Calculated outward shift of the neighbours, maximum shift of a host atom and defect formation energy for point defects in crystals that contain antimony

Each of the 14 point defects in crystals that contain antimony in this table has its outward shift of the neighbours, maximum shift of a host atom and defect formation energy given, calculated with PET-OMat-S+D3(BJ) in UPET.

```
crystal	crystal structure	defect	mean outward shift of neighbours (Å)	max. shift of a host atom (Å)	defect formation energy (eV)
Al2GaSb2As	Imm2	Sb-on-As antisite, cell of 30 atoms	0.15	0.156	0.55
BiSb3Te4S2	R3m	Sb vacancy (site 2 of 3), cell of 29 atoms	-0.12	0.187	1.86
Al3In2SbAs4	R3m	Al vacancy (site 1 of 3), cell of 29 atoms	-0.26	0.869	3.46
In2SbP	P3m1	P vacancy, cell of 35 atoms	-0.35	1.431	1.68
Al2SbAs	P-4m2	Sb-on-As antisite, cell of 32 atoms	0.15	0.154	0.63
Bi2SbTe3	P3m1	Bi vacancy (site 3 of 4), cell of 35 atoms	-0.40	0.424	1.51
Sb2Te2S	R3m	Te vacancy (3-fold site), cell of 34 atoms	-0.18	0.191	1.39
Bi5SbTe6	P3m1	Te vacancy (site 3 of 6), cell of 35 atoms	-0.20	0.255	1.74
Sb2TeSe2	R3m	Se vacancy (6-fold site), cell of 34 atoms	-0.12	0.275	1.90
Sb2S3	R-3m	Sb vacancy, −0.5% biaxial strain in the (0001) plane, cell of 34 atoms	0.04	0.117	1.32
GaSb	zinc blende	Sb vacancy, cell of 31 atoms	-0.57	0.567	2.70
Al3In2Sb5	R3m	Sb vacancy (site 3 of 5), cell of 29 atoms	-0.36	1.431	2.86
BiSb5Te6Se3	Cm	Se-on-Sb antisite (site 1 of 5), cell of 30 atoms	-0.03	0.307	0.91
Sb4AsTe4Br	–	Te vacancy (site 2 of 4), sheet, cell of 19 atoms	-0.25	1.143	1.26
```

The defect formation energy ranges from 0.55 eV for the Sb-on-As antisite in Al2GaSb2As up to 3.46 eV for the Al vacancy in Al3In2SbAs4. Crystals with a larger outward shift of the neighbours mostly have a lower defect formation energy. The Se vacancy in Sb2TeSe2 and the Bi vacancy in Bi2SbTe3 go against this. The Se vacancy in Sb2TeSe2 has the larger outward shift of the neighbours, −0.12 Å to −0.40 Å, while its defect formation energy of 1.90 eV is higher than the 1.51 eV of the Bi vacancy in Bi2SbTe3. Mean defect formation energy: 2.67 eV for the 3 crystals that contain indium, 1.43 eV for all others. All defects here are neutral. Their energies assume atoms are exchanged with the pure elements.